**Density and mean nearest-neighbour distance of crystals of three elements**

This table covers 12 crystals of three elements. Its columns give the density and mean nearest-neighbour distance. The numbers come from r2SCAN calculations run in the unnamed plane-wave code. The column with the mean atomic mass needs no calculation. You can get it from the formula alone.

\begin{tabular}{lrrr}
\hline
crystal & mean atomic mass (u) & density (g/cm³) & mean nearest-neighbour distance (Å) \\
\hline
Ba3BiP (P-6m2) & 130 & 4.4 & 3.218 \\
Sr3SiSe (P3m1) & 74 & 3.5 & 3.123 \\
InSbTe4 (Cmmm) & 124 & 5.8 & 2.942 \\
LiSbSe2 (Pmmn) & 72 & 5.1 & 2.749 \\
Mg3Sn2S2 (R-3m) & 53 & 3.9 & 2.646 \\
ZrHfS4 (P2\_1/m) & 66 & 5.4 & 2.566 \\
Pd3PtSi8 (C2/m) & 62 & 6.4 & 2.396 \\
Al3GaP4 (P-43m) & 34 & 2.8 & 2.370 \\
Ni4PtSi10 (Immm) & 47 & 5.8 & 2.346 \\
Al2PN (P4/mmm) & 25 & 3.3 & 2.300 \\
Nb2CN (Imm2) & 53 & 7.9 & 2.228 \\
Ni2BC (Amm2) & 35 & 7.3 & 1.802 \\
\hline
\end{tabular}

Let us start with the mean nearest-neighbour distance. Ba3BiP has the largest mean nearest-neighbour distance in the table, at 3.218 Å. Ni2BC has the smallest, at 1.802 Å. Now compare the mean nearest-neighbour distance with the mean atomic mass. Crystals with a larger mean nearest-neighbour distance mostly have a higher mean atomic mass as well. This is a tendency, not a strict rule. The trend has exceptions, and Al3GaP4 and Nb2CN are one example. Al3GaP4 has a larger mean nearest-neighbour distance than Nb2CN (2.370 Å versus 2.228 Å). Still, the mean atomic mass of Al3GaP4 is lower (34 u versus 53 u).